Table of volume per atom, minimum direct gap, effective hole mass and density for crystals of space group Cm that contain sulfur

For 8 crystals of space group Cm that contain sulfur, the table gives the volume per atom, minimum direct gap, effective hole mass and density calculated with PBE+D3(BJ) in VASP.

```
crystal,volume per atom (Å³),minimum direct gap (eV),hole mass (mₑ),density (g/cm³)
Mo4SeS7,17.6,1.378,0.732,5.410
W4SeS7,17.7,1.442,0.664,8.109
Mo4Se7S,19.4,1.137,0.899,6.897
Hf2TiSnS8,21.1,0.602,0.649,5.113
Ga7InSe4S4,23.6,1.067,0.305,4.599
AlGaIn4Se3S3,23.6,1.419,0.428,5.203
Hf2Sn2Se5S3,24.1,0.966,0.447,6.227
ZrSnSe3S,24.6,0.611,0.390,5.388
```

As a rule, a larger effective hole mass goes with a smaller volume per atom in this table, though not in every case. Hf2Sn2Se5S3 and Ga7InSe4S4 go against this tendency. The effective hole mass of Hf2Sn2Se5S3 is larger (0.447 mₑ against 0.305 mₑ), but its volume per atom is larger (24.1 Å³ against 23.6 Å³).